Below are 15 point defects in crystals that contain gallium with their defect formation energy and maximum shift of a host atom, each calculated with PET-MAD-S 1.6+D3(BJ) using UPET 0.3.1.

```
crystal       crystal structure                                                                       defect  defect formation energy (eV)  max. shift of a host atom (Å)
Ga2Si2O7                   C2/m                                             H interstitial, cell of 34 atoms                           0.3                            0.8
AlGaIn2Sb4                   Pm                                            Al interstitial, cell of 33 atoms                           1.3                            2.6
Ga2In4As3P3                  Cm                             As-on-P antisite (site 3 of 3), cell of 24 atoms                          −0.1                            0.1
GaIn2As3                   P3m1                         As vacancy (next to 3 Ga and 1 In), cell of 23 atoms                           3.1                            0.7
GaTeCl                     Pnnm                                             H interstitial, cell of 25 atoms                           1.4                            0.4
GaAlSb2                     R3m                                          Al-on-Ga antisite, cell of 28 atoms                           0.0                            0.0
Al5GaAs6                     Cm                                             H interstitial, cell of 37 atoms                           1.6                            0.5
AlGa3SbAs3                   Pm                                                 Al vacancy, cell of 31 atoms                           3.2                            0.6
YSc2GaN4                    R3m                                                  Y vacancy, cell of 31 atoms                           8.0                            0.1
Ga2In2Se3S                 P3m1  In interstitial, −0.5% biaxial strain in the (0001) plane, cell of 33 atoms                           1.3                            0.4
Al2Ga3InN6                 P3m1                                             H interstitial, cell of 37 atoms                           0.6                            0.2
AlGaIn2SbAs3                 Pm            In-on-As antisite (next to 2 Al, 1 Ga and 1 In), cell of 32 atoms                           2.7                            0.2
Ga8Se5S3                   P3m1                                   Se vacancy (site 4 of 5), cell of 47 atoms                           3.1                            0.3
Al2Ga2SbP3                  R3m                                            Al interstitial, cell of 33 atoms                           1.8                            2.5
GaInTeSe                   P3m1                         Ga vacancy (next to 1 Ga and 3 Se), cell of 31 atoms                           2.4                            1.4
```

Across the table, the defect formation energy does not follow the maximum shift of a host atom in any obvious way. In this table, the Y vacancy in YSc2GaN4 has the highest defect formation energy, at 8.0 eV, and the As-on-P antisite in Ga2In4As3P3 the lowest, at −0.1 eV. Defects are taken as neutral, and atoms removed or added are exchanged with the pure elements.